We calculated Poisson's ratio, density and elastic constant C13 for 8 crystals of space group P4/mmm that contain platinum with PET-OMat-S, running UPET 0.3.1. The values follow.

| crystal | Poisson's ratio | density (g/cm³) | C13 (GPa) |
|---|---|---|---|
| Fe5Ni4Pt | 0.19 | 9.952 | 81 |
| LaGa5Pt | 0.24 | 7.978 | 47 |
| MnPt | 0.29 | 13.854 | 125 |
| Ti2AuPt | 0.32 | 12.482 | 124 |
| Ti2AgPt | 0.32 | 10.098 | 105 |
| Al2PtIr | 0.33 | 12.845 | 168 |
| ZnAgPt2 | 0.37 | 15.011 | 144 |
| Ti2CuPt | 0.40 | 9.687 | 144 |

Elastic constant C13 and Poisson's ratio tend to rise together in this table. The tendency fails for MnPt and Ti2AgPt: elastic constant C13 125 GPa against 105 GPa, Poisson's ratio 0.29 against 0.32. The crystal with the higher elastic constant C13, MnPt, has the lower Poisson's ratio. Elastic constant C13 ranges from 47 GPa for LaGa5Pt to 168 GPa for Al2PtIr.